Listed are 9 point defects in crystals that contain selenium and their gap between filled and empty levels and defect formation energy. The calculations used PBE and were carried out in CP2K.

| crystal | crystal structure | defect | gap between filled and empty levels (eV) | defect formation energy (eV) |
|---|---|---|---|---|
| GaInTeSe | – | Se-on-Te antisite, sheet, cell of 36 atoms | 0.58 | −0.60 |
| Sb4Te5Se | – | Se-on-Te antisite (site 2 of 3), sheet, cell of 20 atoms | 0.54 | −0.14 |
| ZnCd3Te2Se2 | Cmm2 | Te-on-Zn antisite, cell of 32 atoms | 0.14 | 2.74 |
| Pt2TeSe3 | – | Se vacancy (site 1 of 3), sheet, cell of 23 atoms | 0.07 | 2.20 |
| Cd2HgSeS2 | P3m1 | Hg-on-Cd antisite (next to 1 S and 3 Se), cell of 24 atoms | 0.03 | 0.90 |
| Li2ZnSeO | P4/mmm | O vacancy, cell of 39 atoms | 0.00 | 3.93 |
| Zn4SeS3 | P3m1 | Zn vacancy (site 2 of 4), cell of 31 atoms | 0.00 | 3.60 |
| Zn2Cd3SeS4 | R3m | Zn vacancy (next to 3 S and 1 Se), cell of 29 atoms | 0.00 | 3.50 |
| InCuSe2 | P3m1 | Se vacancy (next to 1 Cu and 3 In), cell of 35 atoms | 0.00 | 1.55 |

Of the crystals listed, 4 contain tellurium. Their mean gap between filled and empty levels is 0.33 eV, while the remaining crystals average 0.01 eV. As a rule here, the gap between filled and empty levels is smaller in crystals whose defect formation energy is higher. The Te-on-Zn antisite in ZnCd3Te2Se2 and the Hg-on-Cd antisite in Cd2HgSeS2 go against this. Although the Te-on-Zn antisite in ZnCd3Te2Se2 has the higher defect formation energy of the two (2.74 eV and 0.90 eV), its gap between filled and empty levels of 0.14 eV is larger than the 0.03 eV of the Hg-on-Cd antisite in Cd2HgSeS2.

Defect energies are for neutral defects, with atoms exchanged with the pure elements.